Computed formation energy and volume per atom: crystals that contain carbon

For 9 crystals that contain carbon, formation energy and volume per atom were calculated with PBEsol, using Quantum ESPRESSO 7.5. Mean atomic masses come from the formulas, not from the calculations.

```
crystal             formation energy (eV/atom)  volume per atom (Å³)  mean atomic mass (u)
Ta3Nb3C2N4 (P-3m1)                      -0.964                 10.67                    75
TiNbAlC (P-6m2)                         -0.707                 13.89                    45
Si3Sn4C (P3m1)                           0.621                 24.18                    71
Cs4AuRhC4 (P-3m1)                        0.150                 28.53                    88
Ta4CN3 (Cmmm)                           -1.006                 10.62                    97
Zr2V2C3N (R-3m)                         -0.771                 10.59                    42
Zr6Al2CO (C2/m)                         -1.021                 17.25                    63
NaPCO (R3m)                             -0.465                 21.33                    20
Si8Ge7C (F-43m)                          0.143                 19.59                    47
```

Si3Sn4C has the highest formation energy in the table, 0.621 eV/atom, and Zr6Al2CO the lowest, -1.021 eV/atom. Where the volume per atom is larger, the formation energy is usually higher too.

Zr6Al2CO does not fit this trend. Its volume per atom is larger than that of Zr2V2C3N (17.25 Å³ against 10.59 Å³), yet its formation energy is lower (-1.021 eV/atom against -0.771 eV/atom). Mean formation energy: -0.914 eV/atom for the 3 crystals that contain nitrogen, -0.213 eV/atom for the rest.